Using VASP, we computed the net spin moment per atom and formation energy of 12 crystals that contain arsenic at the rev-vdW-DF2 level. The results are listed in the table. The mean atomic mass is determined by the composition and is therefore not an outcome of the calculations.

```
crystal             mean atomic mass (u)  net moment per atom (μB)  formation energy (eV/atom)
Mn2AsBr (R3m)                         66                     0.000                     -0.0812
Mn2As2CO2 (C2/m)                      43                     0.000                     -0.2839
MnAsSe3 (C2/m)                        73                     0.000                     -0.2233
MnNiAs2S6 (C2)                        46                     0.105                     -0.3033
CrAsSe3 (C2/m)                        73                     0.531                     -0.2433
FeNiAsCl (Pmm2)                       56                     0.662                     -0.1001
Mn2AsPS6 (Cm)                         41                     0.794                     -0.3965
Mn2As3P2Cl3 (P31m)                    50                     0.867                     -0.3208
Mn2As3P2Br2Cl (Cm)                    59                     0.872                     -0.2499
Mn2As3P2Br3 (P31m)                    64                     0.874                     -0.2152
Fe2AsCl (P4mm)                        56                     1.158                     -0.1114
MnPtAs (P4_2/mmc)                    108                     1.453                     -0.0537
```

The formation energy ranges from -0.3965 eV/atom for Mn2AsPS6 to -0.0537 eV/atom for MnPtAs. In general, the mean atomic mass increases with the formation energy, so that a higher formation energy mostly goes along with a higher mean atomic mass. Comparing FeNiAsCl and CrAsSe3 shows a deviation from this behaviour, since FeNiAsCl combines a higher formation energy (-0.1001 eV/atom against -0.2433 eV/atom) with a mean atomic mass that is lower (56 u against 73 u). Mn2As2CO2 and Mn2As3P2Cl3 provide another counterexample, since Mn2As2CO2 combines the higher formation energy of the two (-0.2839 eV/atom vs. -0.3208 eV/atom) with a mean atomic mass that is lower than that of Mn2As3P2Cl3 (43 u vs. 50 u). The 4 crystals that contain phosphorus have a mean formation energy of -0.2956 eV/atom, compared with -0.1750 eV/atom for the remaining crystals.